**Lattice parameter a, minimum optical phonon frequency and Fermi velocity, computed for crystals with the Heusler structure that contain copper**

This table covers 8 crystals with the Heusler structure that contain copper. Their lattice parameter a, minimum optical phonon frequency and Fermi velocity were calculated with r2SCAN using VASP 6.6.1.

| crystal | a (Å) | min. optical phonon at Γ (cm⁻¹) | mean Fermi velocity (×10⁵ m/s) |
|---|---|---|---|
| Co2CuSn | 5.8771 | 191.38 | 3.149 |
| MnAlCu2 | 5.9117 | 152.74 | 8.399 |
| Ni2CuSn | 5.9171 | 163.59 | 6.504 |
| CuRh2Sn | 6.1624 | 171.39 | 5.416 |
| CuPd2Sn | 6.2753 | 123.79 | 9.675 |
| LuInCu2 | 6.5017 | 108.06 | 7.348 |
| CuAg2Sn | 6.5397 | 72.85 | 12.059 |
| CuAu2Sn | 6.5752 | 72.06 | 9.740 |

The Fermi velocity ranges from 3.149 ×10⁵ m/s for Co2CuSn to 12.059 ×10⁵ m/s for CuAg2Sn. Crystals with a higher Fermi velocity tend to have a lower minimum optical phonon frequency.

MnAlCu2 runs against this tendency: its Fermi velocity of 8.399 ×10⁵ m/s is higher than that of LuInCu2 (7.348 ×10⁵ m/s), yet its minimum optical phonon frequency, 152.74 cm⁻¹, is higher than the 108.06 cm⁻¹ of LuInCu2. Close in Fermi velocity at 9.675 ×10⁵ m/s and 9.740 ×10⁵ m/s, CuPd2Sn and CuAu2Sn stand well apart in minimum optical phonon frequency, at 123.79 cm⁻¹ and 72.06 cm⁻¹.